Crystals that contain phosphorus: effective hole mass and effective electron mass

The table below gives the effective hole mass and effective electron mass of 9 crystals that contain phosphorus, calculated with PBEsol in VASP.

```
crystal	structure	hole mass (mₑ)	electron mass (mₑ)
Li6AsPO8	P23	1.909	0.62
GaPO4	C222_1	3.528	0.54
CaSiP2	I-42d	0.378	0.53
Zn3CdP8	C222	0.242	0.27
Al3In2P4N	Cm	0.427	0.16
AlGa4P4N	Cm	0.374	0.12
Ga5InAs2P4	P1	0.197	0.11
Ga2AsP	R3m	0.138	0.08
Ga3InSbP3	Cm	0.119	0.07
```

There is a general tendency for the effective electron mass to be larger where the effective hole mass is larger, although the pattern is not strict. GaPO4 and Li6AsPO8 illustrate an exception: the effective hole mass of GaPO4 (3.528 mₑ) is larger than that of Li6AsPO8 (1.909 mₑ), but the effective electron mass of GaPO4 (0.54 mₑ) is smaller than that of Li6AsPO8 (0.62 mₑ). CaSiP2 and AlGa4P4N have almost the same effective hole mass (0.378 mₑ and 0.374 mₑ) but a clearly different effective electron mass (0.53 mₑ and 0.12 mₑ). The effective hole mass ranges from 0.119 mₑ for Ga3InSbP3 up to 3.528 mₑ for GaPO4.